What we had here were 9 films with (110) faces, and for each of them we calculated the minimum direct gap, electron affinity and ionisation energy with r2SCAN, using VASP.

\begin{tabular}{lrrrrr}
\hline
crystal & crystal structure & film & minimum direct gap (eV) & electron affinity (eV) & ionisation energy (eV) \\
\hline
TaAgS3(110) & Cmcm & 13.0 Å & 0.3 & 5.260 & 5.521 \\
SnSeS(110) & Imma & 10.6 Å & 0.9 & 5.195 & 6.047 \\
SrPbTe2(110) & – & 9 Å, Pb at the surface & 1.2 & 4.095 & 5.155 \\
BN(110) & zinc blende & 3.8 Å & 1.3 & 5.385 & 6.450 \\
Zn2CdO3(110) & I4/mmm & 9.0 Å & 1.4 & 4.222 & 5.031 \\
SrCaPCl(110) & P4/mmm & 6.1 Å & 1.5 & 2.203 & 3.728 \\
Cs2PtH3F3(110) & Fmm2 & 6.2 Å & 3.1 & 2.539 & 5.687 \\
AlN(110) & zinc blende & 12.4 Å & 3.6 & 2.588 & 5.839 \\
K2SiF6(110) & Fm-3m & 8.6 Å & 7.9 & 0.869 & 8.758 \\
\hline
\end{tabular}

BN(110) stood out with the largest electron affinity of the set, 5.385 eV, and K2SiF6(110) with the smallest electron affinity, 0.869 eV. Crystals whose minimum direct gap was larger usually had an electron affinity that was smaller, with some exceptions. BN(110) and SnSeS(110) were among the cases that broke the trend. With 1.3 eV, BN(110) had a minimum direct gap that was larger than the 0.9 eV of SnSeS(110), and still its electron affinity of 5.385 eV was larger than the 5.195 eV of SnSeS(110). Likewise, when we put AlN(110) next to SrCaPCl(110), AlN(110) had the larger minimum direct gap at 3.6 eV compared with 1.5 eV, but for electron affinity it was the other way round from what the trend suggested, with 2.588 eV for AlN(110) being larger than 2.203 eV for SrCaPCl(110).